## A comparison of volume per atom and density across crystals that contain tungsten

For 15 crystals that contain tungsten, we collect here the volume per atom and density as obtained from PET-OMat-S calculations carried out in UPET.

| crystal | structure | volume per atom (Å³) | density (g/cm³) |
|---|---|---|---|
| CoW | Pmma | 13.151 | 15.33 |
| HfVW2N2 | P4mm | 12.269 | 14.10 |
| VW | P4/mmm | 14.851 | 13.13 |
| WMoC | I-4m2 | 12.646 | 12.77 |
| WMoN2 | Pnnm | 10.111 | 12.64 |
| TaW2Mo2C5 | P3m1 | 10.694 | 12.43 |
| NbWCN | P4/mmm | 10.817 | 11.62 |
| HfCr2WN4 | P3m1 | 9.685 | 11.20 |
| V2Ni9W | R3m | 11.461 | 9.83 |
| WP2 | C2/m | 14.919 | 9.12 |
| TiWC2 | P-6m2 | 12.064 | 8.80 |
| W2Mo4Si3 | C2 | 17.961 | 8.59 |
| MgWO4 | P2/c | 11.451 | 6.58 |
| WMoO6 | Pmma | 14.319 | 5.45 |
| CrWO6 | P4/n | 14.208 | 4.85 |

The volume per atom ranges from 9.685 Å³ for HfCr2WN4 to 17.961 Å³ for W2Mo4Si3. There is no evident connection here between the density and the volume per atom. Density can be written as the mean atomic mass divided by the volume per atom. Expressing these in u and Å³ respectively, one multiplies by 1.6605 to obtain g/cm³. Averaged over the 4 crystals that contain nitrogen, the volume per atom is 10.721 Å³, while the remaining crystals average 13.430 Å³.